The table below gives the change in volume per atom, maximum gap near the Fermi level and distance to the site's neighbours of 8 point defects in crystals that contain arsenic, calculated with PBEsol in VASP.

| crystal | crystal structure | defect | change in volume (%) | max. gap near the Fermi level (eV) | mean distance to neighbours (Å) |
|---|---|---|---|---|---|
| GaInAsP | R3m | Pb-doped, cell of 28 atoms | 2.93 | 0.450 | 2.749 |
| Al5As4P | I-4m2 | Sn-doped, cell of 50 atoms | 0.49 | 1.328 | 2.603 |
| AlAs | Cmc2_1 | Ga-doped, −1% biaxial strain in the (10-10) plane, cell of 32 atoms | -0.04 | 1.435 | 2.447 |
| Al3GaAs2P2 | Pm | 25% Si | 0.14 | 0.633 | 2.419 |
| Ga2AsP | R3m | Te-doped, cell of 28 atoms | 2.83 | 0.823 | 2.665 |
| In6AsN5 | R3 | 16.7% Ti | -2.59 | 0.449 | 1.959 |
| Al3CuAs2Se2 | P-4m2 | P-doped, cell of 32 atoms | -0.75 | 0.977 | 2.380 |
| AlGaAsP | Pmm2 | 25% Se | 2.04 | 0.720 | 2.538 |

The distance to the site's neighbours and the change in volume per atom tend to rise together: crystals with a larger distance to the site's neighbours mostly show a larger change in volume per atom. This does not hold for Sn-doped Al5As4P and AlGaAsP with 25% Se. The distance to the site's neighbours of Sn-doped Al5As4P is larger, at 2.603 Å against 2.538 Å, but its change in volume per atom is smaller, at 0.49 % against 2.04 %. Of the crystals in the table, 5 contain phosphorus. Their mean change in volume per atom is 1.69 %, while that of the others is -1.13 %.